# Surface energy, ionisation energy and band gap of films that contain aluminium from calculation

We report the surface energy, ionisation energy and band gap of 12 films that contain aluminium. Each value was calculated with PBE, as implemented in GPAW.

```
crystal	crystal structure	film	surface energy (J/m²)	ionisation energy (eV)	band gap (eV)
Al2O3(0001)	R-3c	10.9 Å	1.59	6.44	4.683
YAlO3(11-20)	R-3c	5.3 Å	1.13	6.23	3.928
AlInP2(11-20)	R3m	12.1 Å	0.71	5.35	1.344
AlB2N3(010)	Cm	4.0 Å	2.10	5.19	1.012
AlGa2As2P(010)	Imm2	8.0 Å	0.69	5.07	1.160
AlGaIn2As4(010)	Cm	6.3 Å	0.56	5.06	0.468
AlGaSbAs(11-20)	P3m1	8.4 Å	0.44	5.02	1.050
AlGa2SbAs2(11-20)	P3m1	8.4 Å	0.50	4.92	0.962
AlGa3SbAs3(11-20)	P3m1	10.3 Å	0.45	4.91	0.962
Al2SbAs(100)	P-4m2	14.8 Å	0.59	4.88	0.536
Al4InSb5(100)	Imm2	8.9 Å	0.50	4.83	0.846
Al2B3As5(100)	C2	16.5 Å	1.29	4.63	0.946
```

The ionisation energy spans from 4.63 eV for Al2B3As5(100) to 6.44 eV for Al2O3(0001). Crystals with a larger band gap tend to have a higher ionisation energy as well. The trend does not hold for AlGa3SbAs3(11-20) and AlGaIn2As4(010). Although the band gap of AlGa3SbAs3(11-20) is larger (0.962 eV compared with 0.468 eV), its ionisation energy is lower, at 4.91 eV against 5.06 eV. A second exception is found for Al2B3As5(100) and Al2SbAs(100). Al2B3As5(100) has the larger band gap of the two (0.946 eV against 0.536 eV), yet its ionisation energy is lower than that of Al2SbAs(100) (4.63 eV against 4.88 eV). Averaged over the 7 crystals that contain arsenic, the ionisation energy is 4.93 eV, against 5.61 eV for the other crystals.